## Results for single layers: effective electron mass and minimum direct gap

Listed below are the effective electron mass and minimum direct gap of 6 single layers, each computed at the LDA level with GPAW 26.7.0 with local orbitals. Structural relaxation had been carried out beforehand with r2SCAN+D3(BJ), and those structures were used without change.

| crystal | electron mass (mₑ) | minimum direct gap (eV) |
|---|---|---|
| PbF4 | 1.236 | 2.83 |
| ZnSn5O6 | 1.407 | 2.64 |
| GaIn3Se3S | 0.201 | 1.48 |
| SnSeS | 0.332 | 1.36 |
| WMoTe2S2 | 0.470 | 1.30 |
| Ga2TeSe | 0.152 | 1.28 |

When the crystals were compared pairwise, the one with the larger effective electron mass usually also had the larger minimum direct gap. An exception was WMoTe2S2, whose effective electron mass of 0.470 mₑ exceeded the 0.201 mₑ of GaIn3Se3S, while its minimum direct gap of 1.30 eV was smaller than the 1.48 eV of GaIn3Se3S. The minimum direct gap was largest for PbF4 (2.83 eV) and smallest for Ga2TeSe (1.28 eV). For the 3 crystals that contain selenium, the minimum direct gap averaged 1.37 eV. The other crystals averaged 2.26 eV.